Table of elastic constant C44, transverse speed of sound, elastic constant C33 and Young's modulus for crystals of space group P4/mmm that contain ruthenium

Listed below are the elastic constant C44, transverse speed of sound, elastic constant C33 and Young's modulus of 18 crystals of space group P4/mmm that contain ruthenium. All values were calculated with PET-OMAD-S using UPET 0.3.1.

```
crystal   C44 (GPa)  transverse speed of sound (km/s)  C33 (GPa)  Young's modulus (GPa)
CoRuSi2          94                              3.53     430.23                    259
NbAlRu2         105                              3.52     396.87                    296
NiRu            177                              3.38     364.39                    329
Ti2Ru3Mo        107                              3.23     346.07                    266
TaCo2Ru         177                              3.17     376.86                    340
ZnRu2Si         113                              3.14     285.56                    249
TiNbRu6         142                              3.09     350.62                    279
Ti2NbRu3         85                              3.04     339.11                    229
Ti5Ru4W          72                              3.02     360.04                    229
Ga2CoRu         105                              2.96     299.11                    228
Ti2TaRu3         90                              2.85     342.31                    236
Ti2AlRu          80                              2.84     171.96                    136
TiNb2Ru3         72                              2.61     305.68                    185
Ti2RuMo          43                              2.60     300.17                    153
ScHfRu2          54                              2.59     307.54                    192
TaNbRu2          67                              2.44     325.07                    205
TiTa2Ru3         88                              2.36     300.83                    199
TaNb2Ru3         56                              2.25     312.43                    168
```

Where the Young's modulus is higher, the transverse speed of sound is usually higher too. An exception is TiTa2Ru3: its Young's modulus is higher than that of Ti2AlRu (199 GPa against 136 GPa), yet its transverse speed of sound is lower (2.36 km/s against 2.84 km/s). TaCo2Ru and CoRuSi2 also run counter to the tendency, since for TaCo2Ru a higher Young's modulus (340 GPa vs. 259 GPa for CoRuSi2) is accompanied by a lower transverse speed of sound (3.17 km/s vs. 3.53 km/s for CoRuSi2). The transverse speed of sound ranges from 2.25 km/s for TaNb2Ru3 to 3.53 km/s for CoRuSi2. Averaged over the 5 crystals that contain tantalum, the transverse speed of sound is 2.61 km/s. Over the other crystals it is 3.04 km/s.